### Band gaps of crystals that contain barium

The table lists the band gaps of 7 crystals that contain barium, calculated with G0W0@PBE in ABINIT. Before these calculations, the crystal structures were relaxed with PBE. The calculations do not produce the mean atomic mass. It follows from the formula.

| crystal | structure | mean atomic mass (u) | band gap (eV) |
|---|---|---|---|
| BaTe | rock salt | 132.47 | 2.674 |
| BaO | rock salt | 76.66 | 3.240 |
| BaSnO2 | P4mm | 72.01 | 1.689 |
| BaS2 | C2/c | 67.15 | 3.229 |
| BaC2 | I4/mmm | 53.78 | 3.450 |
| BaSrF4 | P4/mmm | 50.16 | 9.423 |
| BaTiO3 | P4mm | 46.64 | 3.326 |

Of all entries, BaSrF4 has the largest band gap, at 9.423 eV, and BaSnO2 the smallest band gap, at 1.689 eV. Crystals with a larger band gap mostly have a lower mean atomic mass. The tendency does not hold for BaTe and BaSnO2. Although BaTe has a larger band gap (2.674 eV against 1.689 eV), its mean atomic mass is higher than that of BaSnO2 (132.47 u against 72.01 u).